We calculated the band gaps of 10 crystals that contain sodium with LDA in FLEUR. The results are collected in the table below. The structures used here are not relaxed with the same method. They were relaxed earlier with r2SCAN. The mean atomic mass in the table is not a result of the calculations. It follows directly from the chemical formula.

| crystal | band gap (eV) | mean atomic mass (u) |
|---|---|---|
| NaAlSi (P4/nmm) | 0.0 | 26.0 |
| CsKNaYCl6 (F-43m) | 4.7 | 49.7 |
| NaF (rock salt) | 6.1 | 21.0 |
| NaSbO3 (R-3) | 2.8 | 38.5 |
| NaBC (P6_3/mmc) | 0.7 | 15.3 |
| Na3Bi (Fm-3m) | 0.0 | 69.5 |
| NaLiB2C2 (P-3m1) | 1.0 | 12.6 |
| NaAu2 (cubic Laves) | 0.0 | 139.0 |
| K3NaCrCl6 (R-3m) | 0.0 | 36.8 |
| BaNa2SiSe4 (I-42m) | 2.1 | 65.9 |

Knowing the band gap of a crystal in this table does not tell us much about its mean atomic mass.